**Computed maximum gap near the Fermi level and defect formation energy for point defects in crystals that contain germanium**

Here are 15 point defects in crystals that contain germanium, each with its maximum gap near the Fermi level and defect formation energy. The numbers come from calculations with PBEsol, run in VASP.

\begin{tabular}{lrrrr}
\hline
crystal & crystal structure & defect & max. gap near the Fermi level (eV) & defect formation energy (eV) \\
\hline
Si2Ge3SnN8 & C2 & Sn interstitial, cell of 29 atoms & 0.221 & 7.025 \\
GeSiC2 & R3m & C interstitial, cell of 29 atoms & 0.891 & 5.796 \\
Si3Ge3N8 & R3 & N vacancy (next to 3 Si), cell of 27 atoms & 1.656 & 5.372 \\
Si2GeN4 & Imma & N vacancy (next to 1 Ge and 3 Si), cell of 27 atoms & 0.994 & 4.355 \\
Si2GeO6 & C2 & Ge-on-Si antisite, cell of 36 atoms & 4.434 & 3.571 \\
Cs2Ge2I3Br3 & Cm & Br vacancy (next to 1 Ge), cell of 29 atoms & 0.346 & 2.741 \\
Si3Ge & Amm2 & Si vacancy (next to 1 Ge and 3 Si), +0.75\% biaxial strain in the (11-20) plane, cell of 31 atoms & 0.355 & 2.519 \\
TiPtGe & R3m & Pt-on-Ge antisite, −0.5\% biaxial strain in the (111) plane, cell of 24 atoms & 0.272 & 2.419 \\
Si3Ge2SnN8 & C2 & N vacancy (site 3 of 4), cell of 27 atoms & 0.665 & 2.009 \\
SiGe5 & C222\_1 & Ge-on-Si antisite, cell of 24 atoms & 0.205 & 0.048 \\
GeSeS & – & Se vacancy, sheet, cell of 35 atoms & 0.219 & 0.033 \\
SiGe & R3m & Si-on-Ge antisite (site 3 of 5), cell of 30 atoms & 0.461 & 0.015 \\
Si5Ge3 & Cm & Ge-on-Si antisite (site 1 of 5), cell of 32 atoms & 0.448 & -0.021 \\
MgGeN2 & P3m1 & O interstitial, +1.6\% biaxial strain in the (0001) plane, cell of 37 atoms & 0.263 & -0.402 \\
ZrGeO4 & Cmmm & Zr-on-Ge antisite, cell of 24 atoms & 2.082 & -5.110 \\
\hline
\end{tabular}

The defect formation energy is highest for the Sn interstitial in Si2Ge3SnN8 (7.025 eV) and lowest for the Zr-on-Ge antisite in ZrGeO4 (−5.110 eV). Sorting the crystals by maximum gap near the Fermi level does not sort them by defect formation energy in any recognisable way. These are neutral defects. The energies take the pure elements as the source and sink of atoms.